The following table contains calculated values: the net spin moment per atom and mean nearest-neighbour distance of 11 crystals that contain cobalt, obtained with rev-vdW-DF2 in VASP 6.6.1. The mean atomic mass follows from the formula and is therefore not a calculated result.

| crystal | structure | net moment per atom (μB) | mean atomic mass (u) | mean nearest-neighbour distance (Å) |
|---|---|---|---|---|
| CoRu2Sn | Heusler | 0.597 | 94.95 | 2.661 |
| CoCl2 | fluorite | 1.000 | 43.28 | 2.617 |
| CoRh | WC type | 1.183 | 80.92 | 2.578 |
| AlCo | R-3m | 0.297 | 42.96 | 2.475 |
| TlCo2S2 | I4/mmm | 0.339 | 77.27 | 2.421 |
| CrCoS2Br2 | Pmm2 | 0.497 | 55.81 | 2.347 |
| Co2PBr | P3m1 | 0.343 | 57.19 | 2.227 |
| Co2PF | R3m | 0.502 | 41.96 | 2.069 |
| Li2Co3F8 | R-3m | 0.692 | 26.36 | 2.004 |
| AlCoSb2O6 | Pmm2 | 0.400 | 42.54 | 1.906 |
| CoI2O8 | R-3 | 0.058 | 40.07 | 1.827 |

The largest mean nearest-neighbour distance is found for CoRu2Sn and the smallest for CoI2O8. A tendency can be seen in the table: a higher mean atomic mass mostly comes with a larger mean nearest-neighbour distance. Compare TlCo2S2 with CoCl2. The mean atomic mass is higher for TlCo2S2 (77.27 u, against 43.28 u), while the mean nearest-neighbour distance of TlCo2S2 is smaller (2.421 Å, against 2.617 Å). The mean atomic mass of CoCl2, 43.28 u, lies close to that of AlCoSb2O6, 42.54 u. The mean nearest-neighbour distance, however, is 2.617 Å for CoCl2 and 1.906 Å for AlCoSb2O6.